Here we consider 11 crystals that contain arsenic and report their densities, which were calculated at the PET-OMat-S level with UPET. The mean atomic mass simply reflects the formula of each crystal and is not a calculated result. It should be kept in mind that such calculations say nothing about whether every one of these crystals can be synthesised. Some are known only on paper.

```
crystal	structure	mean atomic mass (u)	density (g/cm³)
Li4VAsO6	C2	21	3.84
Al2AsN	P-4m2	36	3.71
InB2As2P	P3m1	53	4.99
Al2Ga2As3P	Cm	56	4.07
GaIn2AsP2	Cc	73	4.76
Ga2In2As3P	R3m	78	5.00
Al3Ga4InSb4As4	Pm	79	4.75
BaNi2As2	C2/m	81	6.58
In4As3P	P-4m2	89	5.15
In2AgAsSe2	I-4m2	95	5.40
TaNbAs2	Imm2	106	9.91
```

Of all entries, TaNbAs2 shows the highest density and Al2AsN the lowest. On the whole, the density is higher where the mean atomic mass is higher, although the trend is not strict.

Among the departures from this tendency is Al3Ga4InSb4As4. Its mean atomic mass of 79 u exceeds the 53 u of InB2As2P, whereas its density (4.75 g/cm³) is lower than the 4.99 g/cm³ found for InB2As2P. Density is the mean atomic mass divided by the volume per atom, so heavier atoms can be offset by a larger volume. This is what happens for Al3Ga4InSb4As4, whose volume per atom is 27.5 Å³, compared with 17.6 Å³ for InB2As2P, making Al3Ga4InSb4As4 the less dense crystal. The mean density is 4.18 g/cm³ among the 3 crystals that contain aluminium and 5.70 g/cm³ among the remaining ones.